With HSE06@PBE in GPAW, the band gaps were calculated for 13 crystals of space group Pm. The table collects the results. The geometries come from an earlier relaxation with PBE+D3(BJ). Of the listed quantities, only the mean atomic mass is not a calculated result, since the formula fixes it.

| crystal | mean atomic mass (u) | band gap (eV) |
|---|---|---|
| Mo4TeSeS6 | 65.2 | 1.00 |
| Ga3InSe2S2 | 68.3 | 1.71 |
| Ga8Te3Se3S2 | 77.6 | 1.14 |
| PtSnSeS3 | 81.5 | 1.05 |
| Mo4TeSe6S | 84.8 | 1.03 |
| Mo4Te3Se2S3 | 85.1 | 0.99 |
| Mg2PbIBr5 | 86.9 | 3.56 |
| Sb8Te5S7 | 91.8 | 0.75 |
| Mg2PbI3Br3 | 97.4 | 2.97 |
| W3MoTe2Se6 | 114.7 | 1.17 |
| CdGeI4 | 115.4 | 2.57 |
| Bi2Sb2Te5Se | 137.8 | 0.45 |
| Bi3SbTe5Se | 146.6 | 0.52 |

Of all entries, Mg2PbIBr5 has the largest band gap (3.56 eV) and Bi2Sb2Te5Se the smallest (0.45 eV). As far as this table goes, mean atomic mass does not follow band gap in any clear way. The 3 crystals that contain iodine have a mean band gap of 3.03 eV. For the others, the mean is 0.98 eV.

Some of these crystals exist only on paper. The calculations do not tell whether all of them can be made.